The formation energy, Young's modulus and elastic constant C13 of crystals of two elements from calculation

All values in the table were calculated with PBE in the unnamed code and give the formation energy, Young's modulus and elastic constant C13 of 8 crystals of two elements.

| crystal | structure | formation energy (eV/atom) | Young's modulus (GPa) | C13 (GPa) |
|---|---|---|---|---|
| NiRu3 | P-6m2 | 0.06 | 365 | 156.8 |
| VO2 | rutile | -2.34 | 300 | 146.1 |
| TiO2 | P4_2/mnm | -3.02 | 279 | 148.3 |
| Rh2O3 | R-3c | -0.67 | 260 | 174.4 |
| Ge11C | P3m1 | 0.25 | 108 | 22.6 |
| Ag2F | CdI2 type | -0.70 | 48 | 70.3 |
| MgIn3 | P4/mmm | -0.04 | 28 | 28.6 |
| Ca3Mg2 | P4/mbm | -0.03 | 23 | 20.9 |

NiRu3 has the highest Young's modulus in the table (365 GPa), and Ca3Mg2 has the lowest Young's modulus (23 GPa). Where the elastic constant C13 is higher, the Young's modulus is mostly higher as well. Against this tendency, Rh2O3 has a higher elastic constant C13 than VO2 (174.4 GPa and 146.1 GPa) and still a lower Young's modulus (260 GPa and 300 GPa).